We calculated the volume per atom and density for 13 crystals of space group P4/mmm with PBE in VASP 6.6.1, and the results are listed below.

```
crystal,volume per atom (Å³),density (g/cm³)
NaBe4,12.63,1.55
SrCr,32.32,3.59
K2Be2Pt,26.92,3.59
Na2V2Te3,28.54,4.41
Ga2O,18.90,4.55
SnBr3,32.45,4.58
ErAlF2,20.16,4.78
La3N2,27.83,5.31
BeSb,20.24,5.36
Zn2InO,18.03,6.02
Al2W2O,19.78,7.35
CuMo,13.92,9.51
Lu5Ta3,23.60,12.47
```

Of all the crystals in the table, Lu5Ta3 has the highest density, 12.47 g/cm³, and NaBe4 has the lowest, 1.55 g/cm³. If you compare the density with the volume per atom, no clear pattern shows up in this table. Here is the formula we use. Take the mean atomic mass in u, divide it by the volume per atom in Å³, and multiply by 1.6605 to get g/cm³. On average, the density is 3.50 g/cm³ for the 3 crystals that contain beryllium and 6.26 g/cm³ for the remaining ones. Ga2O and SnBr3 are close in density, 4.55 g/cm³ against 4.58 g/cm³, yet they differ clearly in volume per atom, 18.90 Å³ against 32.45 Å³.